Formation energies for a set of crystals of space group Pm

Using Quantum ESPRESSO with PBEsol, we calculated the formation energies of 10 crystals of space group Pm. The results are tabulated here. The formula alone determines the mean atomic mass listed in the table.

```
crystal       mean atomic mass (u)  formation energy (eV/atom)
Mg2In2HgSn                    99.6                      -0.116
MgHg3O4                       86.3                      -0.805
GaInSbP                       84.3                      -0.133
Ga4In4SbAs6P                  83.8                      -0.194
Ni2AuPtSi4                    77.7                      -0.397
GaIn2BAs4                     76.2                      -0.004
Al2In4SbP5                    65.8                      -0.258
ZrTi3Si4                      43.4                      -0.877
ZnHgSeSO8                     42.1                      -1.020
NaNbO3                        32.8                      -2.550
```

We find the lowest formation energy for NaNbO3, -2.550 eV/atom, and the highest for GaIn2BAs4, -0.004 eV/atom. Where the formation energy is higher, the mean atomic mass is usually higher too. For GaIn2BAs4 and MgHg3O4, the trend is reversed: -0.004 eV/atom against -0.805 eV/atom in formation energy, but 76.2 u against 86.3 u in mean atomic mass, so the mean atomic mass of GaIn2BAs4 is lower.